This table holds calculated elastic constant C12, shear modulus and elastic constant C33 for 7 crystals that contain sulfur. The calculations used MACE-MPA-0 as implemented in MACE.

| crystal | structure | C12 (GPa) | shear modulus (GPa) | C33 (GPa) |
|---|---|---|---|---|
| ZrS | WC type | 134 | 95.73 | 306 |
| PdS | P4_2/m | 95 | 31.18 | 184 |
| Sc2AlInS6 | R3 | 67 | 32.39 | 122 |
| MgSnTeS | P4/mmm | 44 | 23.47 | 80 |
| Mg8Hg4TeSe4S7 | P3m1 | 35 | 14.31 | 74 |
| KInS2 | I4/mcm | 15 | 13.82 | 91 |
| SiGeS4 | I-4 | 0 | 15.54 | 46 |

A higher shear modulus mostly goes with a higher elastic constant C12 in this table. Sc2AlInS6 has a higher shear modulus than PdS (32.39 GPa against 31.18 GPa). Its elastic constant C12 is nevertheless lower: 67 GPa against 95 GPa. ZrS has the highest shear modulus in the table (95.73 GPa), and KInS2 has the lowest shear modulus (13.82 GPa).